## Elastic constant C44 and elastic constant C12, calculated for crystals that contain phosphorus

Using WC in GPAW, the elastic constant C44 and elastic constant C12 were calculated for 9 crystals that contain phosphorus, and the results are tabulated below.

```
crystal               C44 (GPa)  C12 (GPa)
Na3P (ReO3 type)            2.4       0.87
CuSnPF (P4/mmm)            19.9      41.89
Al3P2N (P3m1)              42.1      69.08
Al3AsP2 (I-4m2)            56.4      35.34
ScPdP (half-Heusler)       62.0     114.18
ScNiP (half-Heusler)       79.0      93.64
ZrCoP (half-Heusler)       82.6     115.09
NbP (I4_1md)              110.7     164.68
GaB3P4 (P-43m)            123.8      80.61
```

Values of elastic constant C12 range from 0.87 GPa for Na3P to 164.68 GPa for NbP. Where the elastic constant C44 is higher, the elastic constant C12 is mostly higher too. GaB3P4 and ScPdP run against this: GaB3P4 has the higher elastic constant C44 (123.8 GPa against 62.0 GPa), yet its elastic constant C12 is lower, 80.61 GPa against 114.18 GPa.